## Crystals of two elements, calculated band gaps

The table holds band gaps for 17 crystals of two elements. The values come from G0W0@PBE calculations run in ABINIT. Relaxation of the structures was done first, with PBEsol. Mean atomic mass comes from the formula alone, not from the calculations.

| crystal | structure | mean atomic mass (u) | band gap (eV) |
|---|---|---|---|
| RbF | rock salt | 52 | 9.08 |
| CaBr2 | Pnnm | 67 | 6.86 |
| KBr | CsCl type | 60 | 6.39 |
| RbI | rock salt | 106 | 5.99 |
| LiI | NiAs type | 67 | 5.97 |
| MgO | zinc blende | 20 | 5.82 |
| NaI | rock salt | 75 | 5.64 |
| CsH | CsCl type | 67 | 4.49 |
| K2Te | antifluorite | 69 | 3.78 |
| GaN | wurtzite | 42 | 2.92 |
| Cu2O | R-3m | 48 | 2.16 |
| CsAu | CsCl type | 165 | 1.94 |
| Ca3P2 | P-3m1 | 36 | 1.89 |
| MgTe | NiAs type | 76 | 1.61 |
| Na2O | Pn-3m | 21 | 1.21 |
| Ca2Si | antifluorite | 36 | 1.08 |
| RuS2 | Pnnm | 55 | 0.68 |

Band gap ranges from 0.68 eV for RuS2 to 9.08 eV for RbF. Knowing the mean atomic mass of a crystal in this table says little about its band gap.

The 3 crystals that contain iodine have a mean band gap of 5.87 eV, the others one of 3.56 eV. The mean atomic mass hardly separates NaI (75 u) from MgTe (76 u). Their band gap does: 5.64 eV against 1.61 eV.